**Change in volume per atom and substitution energy of nitrogen-doped crystals**

The following 7 nitrogen-doped crystals are listed with their change in volume per atom and substitution energy, as calculated in UPET with PET-MAD-S 1.6.

| crystal | crystal structure | defect | change in volume (%) | substitution energy (eV) |
|---|---|---|---|---|
| Si3Ge5 | P-43m | N-doped, cell of 32 atoms | -3.5 | 2.0 |
| Si5SnC6 | P3m1 | N-doped, cell of 36 atoms | -0.7 | -1.1 |
| HfC | rock salt | N-doped, cell of 32 atoms | -0.4 | -2.3 |
| SnTe | rock salt | N-doped, cell of 32 atoms | -0.2 | 2.0 |
| YB6 | Pm-3m | N-doped, cell of 56 atoms | -0.1 | 2.2 |
| TaC | I4/mmm | N-doped, −1.6% biaxial strain in the (001) plane, cell of 32 atoms | 0.0 | -1.0 |
| ZrGaH3 | Cmcm | N-doped, cell of 30 atoms | 5.3 | 0.4 |

N-doped ZrGaH3 has the largest change in volume per atom in the table (5.3 %), N-doped Si3Ge5 the smallest (-3.5 %). Sorting by change in volume per atom gives no clear pattern in substitution energy.